For 8 crystals with the antifluorite structure, the volume per atom, band gap and density were calculated at the SCAN level using VASP 6.6.1. The results are collected in the following table. Note on the columns: the mean atomic mass is obtained from the formula, not from the calculations.

| crystal | volume per atom (Å³) | band gap (eV) | mean atomic mass (u) | density (g/cm³) |
|---|---|---|---|---|
| Na2O | 13.74 | 2.634 | 20.66 | 2.50 |
| Mg2Si | 20.96 | 0.432 | 25.56 | 2.03 |
| Mg2Ge | 21.38 | 0.360 | 40.41 | 3.14 |
| Mg2Sn | 25.74 | 0.000 | 55.77 | 3.60 |
| K2Te | 45.36 | 2.530 | 68.60 | 2.51 |
| Mg2Pb | 26.81 | 0.000 | 85.27 | 5.28 |
| Ti2Pt | 18.57 | 0.000 | 96.94 | 8.67 |
| Cu2Pt | 15.34 | 0.000 | 107.39 | 11.63 |

For the 4 entries that contain magnesium, the band gap averages 0.198 eV. For all other entries it averages 1.291 eV. As a rule, though not without exception, a crystal with a larger band gap has a lower density. Compare Na2O and Mg2Si: the band gap is 2.634 eV for Na2O and 0.432 eV for Mg2Si, so Na2O has the larger band gap. Its density, however, is higher: 2.50 g/cm³ against 2.03 g/cm³.